## Computed values of elastic constant C12, formation energy, elastic constant C11 and elastic constant C13 for crystals of 5 elements

For each of 15 crystals of 5 elements, we calculated the elastic constant C12, formation energy, elastic constant C11 and elastic constant C13 with MACE-MPA-0, using MACE, and the results are collected in the table below.

| crystal | structure | C12 (GPa) | formation energy (eV/atom) | C11 (GPa) | C13 (GPa) |
|---|---|---|---|---|---|
| LuScAlInO6 | R3 | 145 | -3.0353 | 298.8 | 100 |
| LaTaSiGeO8 | I-4m2 | 57 | -2.7329 | 262.0 | 113 |
| BaSrHfPbO6 | P4_2/mmc | 97 | -2.6574 | 233.2 | 74 |
| ZrTiSnPbO6 | R3m | 101 | -2.5038 | 197.8 | 54 |
| ZrHfNbPb3O9 | P3m1 | 98 | -2.4793 | 206.5 | 81 |
| ScAlGaBiO6 | R3 | 134 | -2.4746 | 276.7 | 70 |
| ZrSiGeSnO8 | I-4 | 215 | -2.4338 | 323.3 | 123 |
| Na3LiNb2Sb2O12 | R3 | 63 | -2.1557 | 242.7 | 78 |
| LaScCu2Te2O2 | P4mm | 35 | -1.8260 | 126.2 | 41 |
| ScAl2CNO | R-3m | 123 | -1.6967 | 369.0 | 95 |
| ScAlGaInS6 | R3 | 72 | -0.9419 | 131.1 | 54 |
| NaCdAgSiS4 | I-4 | 40 | -0.6731 | 56.6 | 37 |
| Al2B2AsPN2 | P3m1 | 87 | -0.6448 | 232.3 | 62 |
| Mg2ZnCdAgAu | P-6m2 | 76 | -0.2256 | 113.7 | 33 |
| Al2GaSbAs2N2 | P3m1 | 82 | -0.1752 | 107.7 | 61 |

- At one end of the range is ZrSiGeSnO8, whose elastic constant C12 is highest in the table at 215 GPa, and at the other end is LaScCu2Te2O2, whose elastic constant C12 is lowest, at 35 GPa.
- The elastic constant C11 follows the elastic constant C12 fairly well here. In most pairs of crystals, the one with the higher elastic constant C12 also has the higher elastic constant C11.
- Look at ZrTiSnPbO6 and LaTaSiGeO8 to see that the rule is not strict: ZrTiSnPbO6 has a higher elastic constant C12 (101 GPa against 57 GPa), but a lower elastic constant C11 (197.8 GPa against 262.0 GPa).
- Another exception is found with ZrHfNbPb3O9 and Na3LiNb2Sb2O12. ZrHfNbPb3O9 has the higher elastic constant C12 of the two (98 GPa against 63 GPa), yet its elastic constant C11 is lower than that of Na3LiNb2Sb2O12 (206.5 GPa against 242.7 GPa).
- Averaged over the 3 crystals that contain zirconium, the elastic constant C12 is 138 GPa. For the remaining crystals the average is 84 GPa.